The following table gives calculated values for the maximum gap near the Fermi level and maximum atomic spin moment of 12 point defects in crystals that contain hafnium. All values come from r2SCAN calculations performed in the unnamed plane-wave code. All calculations start from geometries that had been relaxed with PBE.

```json
[
  {"crystal": "ZrHfTi2O8", "crystal structure": "P2", "defect": "Cu interstitial, cell of 37 atoms", "max. gap near the Fermi level (eV)": 1.18, "max. spin moment of an atom (μB)": 0.144},
  {"crystal": "Zr3HfO8", "crystal structure": "Pmm2", "defect": "12.5% F", "max. gap near the Fermi level (eV)": 3.89, "max. spin moment of an atom (μB)": 0.145},
  {"crystal": "HfTiO4", "crystal structure": "Cm", "defect": "Nb-doped, cell of 48 atoms", "max. gap near the Fermi level (eV)": 3.30, "max. spin moment of an atom (μB)": 0.159},
  {"crystal": "HfSi5N8", "crystal structure": "Pm", "defect": "Bi-doped, cell of 42 atoms", "max. gap near the Fermi level (eV)": 1.46, "max. spin moment of an atom (μB)": 0.198},
  {"crystal": "Ba3HfTi2O9", "crystal structure": "Pmm2", "defect": "Hf-on-Ba antisite (site 2 of 2), cell of 30 atoms", "max. gap near the Fermi level (eV)": 2.90, "max. spin moment of an atom (μB)": 0.308},
  {"crystal": "Hf3TiO8", "crystal structure": "I-42m", "defect": "Hf vacancy (8-fold site), cell of 23 atoms", "max. gap near the Fermi level (eV)": 3.14, "max. spin moment of an atom (μB)": 0.402},
  {"crystal": "ZrHfSi2O8", "crystal structure": "I-4", "defect": "Zr vacancy, cell of 59 atoms", "max. gap near the Fermi level (eV)": 3.81, "max. spin moment of an atom (μB)": 0.408},
  {"crystal": "HfGe5N8", "crystal structure": "Pm", "defect": "C-doped, cell of 28 atoms", "max. gap near the Fermi level (eV)": 1.39, "max. spin moment of an atom (μB)": 0.485},
  {"crystal": "HfSiO4", "crystal structure": "I4_1/amd", "defect": "N-doped, cell of 36 atoms", "max. gap near the Fermi level (eV)": 3.62, "max. spin moment of an atom (μB)": 0.534},
  {"crystal": "Ba2SrHf3O9", "crystal structure": "Cmmm", "defect": "N-doped, cell of 30 atoms", "max. gap near the Fermi level (eV)": 2.10, "max. spin moment of an atom (μB)": 0.650},
  {"crystal": "ZrHf3O8", "crystal structure": "Amm2", "defect": "Hf vacancy (site 2 of 2), cell of 23 atoms", "max. gap near the Fermi level (eV)": 3.26, "max. spin moment of an atom (μB)": 0.729},
  {"crystal": "Hf2SiSnO8", "crystal structure": "I-4m2", "defect": "Si vacancy, cell of 47 atoms", "max. gap near the Fermi level (eV)": 1.83, "max. spin moment of an atom (μB)": 0.732}
]
```

The maximum atomic spin moment and the maximum gap near the Fermi level show no evident connection across these crystals. A mean maximum atomic spin moment of 0.253 μB is found for the 4 entries that contain titanium, against 0.485 μB for the rest of the table. Of all the entries, the Si vacancy in Hf2SiSnO8 shows the largest maximum atomic spin moment (0.732 μB) and the Cu interstitial in ZrHfTi2O8 the smallest (0.144 μB).